This table lists the maximum atomic spin moment and maximum gap near the Fermi level of 13 point defects in crystals that contain oxygen. All values were calculated with PBE in Quantum ESPRESSO 7.5.

```json
[
  {"crystal": "Cr3FeO6", "crystal structure": "R3", "defect": "Li interstitial, cell of 41 atoms", "max. spin moment of an atom (μB)": 3.47, "max. gap near the Fermi level (eV)": 0.4},
  {"crystal": "K2TaNbO6", "crystal structure": "Fm-3m", "defect": "O interstitial, cell of 31 atoms", "max. spin moment of an atom (μB)": 1.29, "max. gap near the Fermi level (eV)": 1.2},
  {"crystal": "ZrO2", "crystal structure": "P4_2/nmc", "defect": "25% N", "max. spin moment of an atom (μB)": 0.64, "max. gap near the Fermi level (eV)": 0.9},
  {"crystal": "AlGaO3", "crystal structure": "Cm", "defect": "8.33% N", "max. spin moment of an atom (μB)": 0.59, "max. gap near the Fermi level (eV)": 1.8},
  {"crystal": "LaHO", "crystal structure": "P4/nmm", "defect": "12.5% N", "max. spin moment of an atom (μB)": 0.57, "max. gap near the Fermi level (eV)": 1.9},
  {"crystal": "NbAlPb2O6", "crystal structure": "Pmm2", "defect": "16.7% N", "max. spin moment of an atom (μB)": 0.54, "max. gap near the Fermi level (eV)": 0.3},
  {"crystal": "Sr5ZrTi4O15", "crystal structure": "R-3m", "defect": "Ti vacancy (site 1 of 2), cell of 24 atoms", "max. spin moment of an atom (μB)": 0.51, "max. gap near the Fermi level (eV)": 2.2},
  {"crystal": "SrCaTi2O6", "crystal structure": "I-42m", "defect": "Ti vacancy, cell of 39 atoms", "max. spin moment of an atom (μB)": 0.36, "max. gap near the Fermi level (eV)": 2.0},
  {"crystal": "GaInO3", "crystal structure": "P6_3/mmc", "defect": "In vacancy, cell of 29 atoms", "max. spin moment of an atom (μB)": 0.31, "max. gap near the Fermi level (eV)": 1.4},
  {"crystal": "HfTiSi2O8", "crystal structure": "I-4m2", "defect": "P-doped, cell of 36 atoms", "max. spin moment of an atom (μB)": 0.29, "max. gap near the Fermi level (eV)": 0.9},
  {"crystal": "MgO", "crystal structure": "zinc blende", "defect": "Li-doped, cell of 32 atoms", "max. spin moment of an atom (μB)": 0.16, "max. gap near the Fermi level (eV)": 3.5},
  {"crystal": "SrZrNb2O8", "crystal structure": "C2", "defect": "Zr-on-Nb antisite (site 1 of 2), cell of 24 atoms", "max. spin moment of an atom (μB)": 0.15, "max. gap near the Fermi level (eV)": 3.1},
  {"crystal": "Li6ZnO4", "crystal structure": "P4_2/nmc", "defect": "Zn-on-Li antisite (site 2 of 2), cell of 44 atoms", "max. spin moment of an atom (μB)": 0.10, "max. gap near the Fermi level (eV)": 2.8}
]
```

The largest maximum gap near the Fermi level here is that of Li-doped MgO, 3.5 eV, and the smallest is that of NbAlPb2O6 with 16.7% N, 0.3 eV. The maximum atomic spin moment and the maximum gap near the Fermi level mostly move in opposite directions: a larger maximum atomic spin moment usually comes with a smaller maximum gap near the Fermi level. Compare LaHO with 12.5% N with P-doped HfTiSi2O8. Although LaHO with 12.5% N has the larger maximum atomic spin moment (0.57 μB, against 0.29 μB), its maximum gap near the Fermi level of 1.9 eV is larger than the 0.9 eV of P-doped HfTiSi2O8. A further exception is the O interstitial in K2TaNbO6. Its maximum atomic spin moment is larger than that of NbAlPb2O6 with 16.7% N (1.29 μB against 0.54 μB), but its maximum gap near the Fermi level is larger (1.2 eV against 0.3 eV).